Calculated band gap and mean nearest-neighbour distance of sheets that contain platinum

Using r2SCAN as implemented in GPAW, the band gap and mean nearest-neighbour distance were computed for 13 sheets that contain platinum. The table summarizes these values.

| crystal | band gap (eV) | mean nearest-neighbour distance (Å) |
|---|---|---|
| PtS | 0.000 | 2.3172 |
| HfPtS4 | 1.155 | 2.4425 |
| PtWSe2S2 | 0.000 | 2.4551 |
| PtSn3S8 | 1.779 | 2.4726 |
| Nb2Pt2Te4SeS3 | 0.000 | 2.5204 |
| Pt4Te4SeS3 | 1.120 | 2.5325 |
| Nb2Pt2Te4Se3S | 0.000 | 2.5449 |
| ZrTiPt2Te4Se4 | 0.413 | 2.5723 |
| NbPtTe2Se2 | 0.000 | 2.5925 |
| HfPtTe2Se2 | 0.392 | 2.6084 |
| Tl2Pt4Bi3Cl3 | 1.599 | 2.6533 |
| Tl2Pt4Bi3Br3 | 1.520 | 2.7159 |
| PtSnTe4 | 0.224 | 2.7405 |

The largest mean nearest-neighbour distance in the table belongs to PtSnTe4 (2.7405 Å), while PtS has the smallest (2.3172 Å). For the crystals listed, the band gap and the mean nearest-neighbour distance appear to vary independently of each other.